This table collects mean nearest-neighbour distance and shear modulus for 11 crystals of space group R3m, all obtained from PBEsol calculations in CP2K 2026.2.

```
crystal   mean nearest-neighbour distance (Å)  shear modulus (GPa)
RbClO3                                   1.84                   11
RbBrO3                                   1.98                   14
Cd4HgTe5                                 2.83                   14
Cd2TeSe                                  2.70                   15
HgZnTe2                                  2.70                   17
RbIO3                                    2.13                   21
AlInBiP                                  2.52                   25
GaAlSb2                                  2.68                   29
SnPbSeS                                  2.96                   32
Al2CS                                    2.04                   60
MgAlInO4                                 1.96                   67
```

In this table, the shear modulus and the mean nearest-neighbour distance show no clear relation. Series with one element exchanged down a group: RbClO3 11 GPa, RbBrO3 14 GPa, RbIO3 21 GPa. The shear modulus rises at each step.